# Calculated maximum zone-centre phonon frequency without LO shift, minimum optical phonon frequency, density and formation energy for crystals of three elements

This memo reports maximum zone-centre phonon frequency without LO shift, minimum optical phonon frequency, density and formation energy for 13 crystals of three elements. All values come from HSE06 calculations in the unnamed code.

```
crystal  structure  max. phonon at Γ, no LO shift (cm⁻¹)  min. optical phonon at Γ (cm⁻¹)  density (g/cm³)  formation energy (eV/atom)
CdPbS2      P4/mmm                                   172                              −33            6.771                       −0.53
HfTaGe      I4/mmm                                   240                               96           13.090                       −0.67
Ta6RhIr       Pm-3                                   284                               93           16.952                       −0.52
Cu3AsS4      P-43m                                   353                               67            4.437                       −0.28
SiSnAs2      I-42d                                   405                               40            5.133                        0.11
SiPbAs2      I-42d                                   410                               32            6.399                        0.01
GePb3O4       I4mm                                   528                              −82            7.913                       −1.04
TiTaN       P4/nmm                                   556                              113           10.703                       −0.85
Hf2TaC3     I4/mmm                                   679                              143           13.323                       −0.98
YGaO3         R-3c                                   735                             −119            6.276                       −2.78
NbInO4        P2/c                                   825                              119            6.260                       −2.33
LiNbO3         R3c                                   915                              154            4.664                       −2.66
CaMoO4      I4_1/a                                   927                              114            4.222                       −2.55
```

Crystals with a higher maximum zone-centre phonon frequency without LO shift mostly have a lower formation energy. SiSnAs2 and CdPbS2 go the other way. SiSnAs2 has the higher maximum zone-centre phonon frequency without LO shift, 405 cm⁻¹ against 172 cm⁻¹, and still its formation energy is higher, 0.11 eV/atom against −0.53 eV/atom. Read negative entries in this phonon table as imaginary frequencies. Where one appears, the structure does not hold as a stable form.